Calculations with PBE, run in the unnamed code, provide the volume per atom and density of the 9 crystals of two elements listed below. Unlike the other columns, the mean atomic mass is determined by the formula alone and was not calculated. The densities here are likely slightly too low, since PBE usually gives volumes a little larger than measured.

```
crystal,volume per atom (Å³),density (g/cm³),mean atomic mass (u)
CuH2 (I4/mmm),8.99,4.04,21.85
Mo3H2 (P-3m1),11.05,8.71,57.97
BeAs (CsCl type),14.05,4.96,41.97
Mg2B3 (P4_2/mcm),14.14,1.90,16.21
Si5As3 (P-31m),22.27,3.40,45.65
MgS (Cm),23.11,2.02,28.18
AsTe2 (P6/mmm),26.11,7.00,110.04
GaSe4 (Pm-3m),27.20,4.71,77.12
TiTe3 (P6/mmm),31.45,5.68,107.67
```

The density is highest for Mo3H2, with 8.71 g/cm³, and lowest for Mg2B3, with 1.90 g/cm³. As a rule, those crystals whose mean atomic mass is higher also have a density that is higher. An exception is TiTe3 compared with Mo3H2. Its mean atomic mass is higher: 107.67 u versus 57.97 u. Its density is lower: 5.68 g/cm³ versus 8.71 g/cm³. TiTe3 has heavier atoms than Mo3H2 yet is less dense. The larger volume per atom, 31.45 Å³ against 11.05 Å³, accounts for this.